## Crystals that contain calcium: computed basal-plane phonon-limited hole mobility at 300 K and basal-plane phonon-limited electron mobility at 300 K

Calculations with r2SCAN, carried out in VASP, give the basal-plane phonon-limited hole mobility at 300 K and basal-plane phonon-limited electron mobility at 300 K of the 12 crystals that contain calcium listed below. For the mobility, the bands were fitted to HSE06 in VASP, and the electron–phonon couplings come from a GGA in Quantum ESPRESSO.

| crystal | basal-plane phonon-limited hole mobility at 300 K (cm²/(V s)) | basal-plane phonon-limited electron mobility at 300 K (cm²/(V s)) |
|---|---|---|
| SrCa2P2 (P-3m1) | 7 | 33 |
| SrCa2As2 (P-3m1) | 9 | 33 |
| SrCa2Sb2 (P-3m1) | 22 | 50 |
| SrCa2Se3 (P-3m1) | 33 | 60 |
| Ca2SeS (P4/mmm) | 39 | 68 |
| Ca2SeS (R-3m) | 44 | 71 |
| Sr2CaTe3 (P-3m1) | 50 | 70 |
| SrCaTe2 (R-3m) | 53 | 72 |
| SrCa2Te3 (P-3m1) | 57 | 76 |
| Ca2TeS (R-3m) | 79 | 75 |
| CaAl2C2 (P-3m1) | 91 | 270 |
| CaHfN2 (R-3m) | 227 | 333 |

A tendency can be seen for the basal-plane phonon-limited hole mobility at 300 K to be higher in crystals whose basal-plane phonon-limited electron mobility at 300 K is higher. An exception to the tendency is found in Ca2SeS (R-3m) and Sr2CaTe3, where the basal-plane phonon-limited electron mobility at 300 K is higher for Ca2SeS (R-3m) (71 cm²/(V s) versus 70 cm²/(V s)) while the basal-plane phonon-limited hole mobility at 300 K of Ca2SeS (R-3m) is lower (44 cm²/(V s) versus 50 cm²/(V s)). Replacing one element by the next one down its group, as in SrCa2P2 7 cm²/(V s), SrCa2As2 9 cm²/(V s), SrCa2Sb2 22 cm²/(V s), raises the basal-plane phonon-limited hole mobility at 300 K at each step. The basal-plane phonon-limited hole mobility at 300 K spans from 7 cm²/(V s) for SrCa2P2 up to 227 cm²/(V s) for CaHfN2. Averaged over the 7 crystals that contain strontium, the basal-plane phonon-limited hole mobility at 300 K is 33 cm²/(V s). For the remaining crystals the mean is 96 cm²/(V s).